Using PBE in Quantum ESPRESSO, the maximum gap near the Fermi level and defect formation energy were calculated for 16 point defects in crystals that contain indium, and the results are tabulated below.

```
crystal     crystal structure                                                                               defect  max. gap near the Fermi level (eV)  defect formation energy (eV)
AlIn3N4                   R3m                                            N vacancy (site 3 of 4), cell of 31 atoms                                 0.6                           1.9
AlGa3In2N6                 Pm                                    Al-on-Ga antisite (site 3 of 3), cell of 24 atoms                                 0.6                          -1.7
GaInAg2S4                 I-4                                                         In vacancy, cell of 31 atoms                                 0.8                           4.0
Al2Ga3InP6                 Cm                                           Al vacancy (site 2 of 2), cell of 23 atoms                                 1.0                           4.5
GaIn3O6                    R3                                                         Ga vacancy, cell of 39 atoms                                 1.2                           9.0
ScInCu2O4                P2/m                                                  In-on-Sc antisite, cell of 32 atoms                                 1.1                           4.9
AlGa2InO6                  Cm                                           O vacancy (next to 2 Al), cell of 29 atoms                                 2.1                           5.3
AlGaIn2N4                  Pm                                                  Ga-on-Al antisite, cell of 32 atoms                                 0.5                           1.7
AlInCu2O4                R-3m                                                    Li interstitial, cell of 33 atoms                                 0.3                           0.1
Al2GaInO6                  Cm                                                     H interstitial, cell of 31 atoms                                 2.4                           1.4
GaInO3                    R3c                                                  In-on-Ga antisite, cell of 40 atoms                                 1.5                           0.8
In4TeSeS2                   –                              Te-on-S antisite (site 1 of 2), sheet, cell of 32 atoms                                 1.4                           0.4
Al3Ga2InN6               P3m1                                    Ga-on-Al antisite (site 1 of 3), cell of 36 atoms                                 1.3                           1.8
ScInCdO4                  R3m                                                    Sc interstitial, cell of 29 atoms                                 1.5                          -1.6
GaIn3P4                 P-4m2  P vacancy (next to 4 In), +1.6% biaxial strain in the (001) plane, cell of 31 atoms                                 0.6                           2.4
GaInCu2O4               P-3m1                                                    Li interstitial, cell of 33 atoms                                 0.2                          -0.1
```

The largest maximum gap near the Fermi level belongs to the H interstitial in Al2GaInO6 and the smallest maximum gap near the Fermi level to the Li interstitial in GaInCu2O4. In this table the defect formation energy and the maximum gap near the Fermi level show no clear relation. Splitting the table, the 3 crystals that contain copper give a mean maximum gap near the Fermi level of 0.5 eV, and the rest give 1.2 eV. All defects are neutral. Their energies refer to atoms exchanged with the pure elements.